The table below lists the band gap and density of 13 crystals that contain hydrogen, which I calculated with vdW-DF-cx in SIESTA 5.4.2.

```
crystal            structure  band gap (eV)  density (g/cm³)
MgH2                    Pbcn          3.701            1.432
Li4HI3                 Pm-3m          3.327            3.465
BaLiH3      cubic perovskite          2.249            3.860
KAl2TlH8                Cmmm          1.704            3.580
Sr2PH                   P3m1          1.672            2.978
In2H2C                 I-4m2          0.679            4.303
Y2H2C                  I-4m2          0.437            3.001
ZrHf2Ti3H6                Pm          0.000            7.410
Zr2HfTi3H6                Pm          0.000            6.280
LiCdH2                P4/mmm          0.000            4.348
VH2                 fluorite          0.000            4.820
AlSiPbH                 P3m1          0.000            5.868
BaGa2H2                P-3m1          0.000            5.410
```

As a rule, though with some exceptions, I find a lower density for crystals whose band gap is larger. For BaLiH3 and Y2H2C, the trend is reversed: BaLiH3 has the larger band gap of the two (2.249 eV and 0.437 eV), but the density of BaLiH3 (3.860 g/cm³) is higher than that of Y2H2C (3.001 g/cm³).

Whether all of these crystals can be prepared is not something these calculations show. Several exist only as hypothetical structures.